### Crystals of space group P4/mmm and their maximum atomic spin moment and volume per atom

Here are 10 crystals of space group P4/mmm. The columns show maximum atomic spin moment and volume per atom. These are calculated values. The method is rev-vdW-DF2, and the program is VASP.

```
crystal,max. spin moment of an atom (μB),volume per atom (Å³)
Li2MgCuF6,0.6,12.032
NiSiF6,1.1,14.692
HfVCo2,1.1,13.689
CoNi,1.6,10.599
CaFeCO2,1.8,10.982
FePbCO2,1.9,11.745
SrFeCO2,2.0,11.695
BaFeCO2,2.1,12.736
CrCdO2,2.9,12.135
CdFeO2,2.9,11.748
```

Consider CaFeCO2 1.8 μB, SrFeCO2 2.0 μB, BaFeCO2 2.1 μB. One element is replaced by the next in its group. The maximum atomic spin moment goes up each time. In this set, the maximum atomic spin moment does not follow the volume per atom in any clear way. A similar volume per atom does not mean a similar maximum atomic spin moment. FePbCO2 has 11.745 Å³ and CdFeO2 has 11.748 Å³. Yet their maximum atomic spin moment values are 1.9 μB and 2.9 μB.